Elemental crystals, calculated longitudinal speed of sound, density and shear modulus

The longitudinal speed of sound, density and shear modulus shown here for 11 elemental crystals are calculated values. MACE 0.3.16 was used, with MACE-MPA-0 as the method.

```
crystal  structure  longitudinal speed of sound (km/s)  density (g/cm³)  shear modulus (GPa)
Pt             fcc                               3.913           20.607                 49.1
Tc             hcp                               6.071           11.082                 87.2
Ac             fcc                               2.667            8.348                 20.2
Sb             bcc                               3.259            7.541                 11.7
Cr             bcc                               7.231            7.342                136.6
C              R-3                              16.828            3.622                453.7
C          diamond                              16.018            3.484                401.3
Si        I4_1/amd                               7.236            3.073                 45.4
Si            Ia-3                               7.261            2.534                 50.0
Si         diamond                               8.158            2.283                 49.2
Li             hcp                               6.265            0.577                  5.7
```

Among the listed crystals, the shear modulus is highest for C (R-3), at 453.7 GPa, and lowest for Li, at 5.7 GPa. In general, the shear modulus is higher where the longitudinal speed of sound is higher.

This does not hold for every pair. Si (I4_1/amd) has a higher longitudinal speed of sound than Tc (7.236 km/s against 6.071 km/s), but a lower shear modulus (45.4 GPa against 87.2 GPa). For Si (diamond) and Cr, too, the tendency does not hold. The longitudinal speed of sound of Si (diamond) is higher (8.158 km/s against 7.231 km/s), but a shear modulus of 49.2 GPa is calculated for Si (diamond), which is lower than the 136.6 GPa obtained for Cr.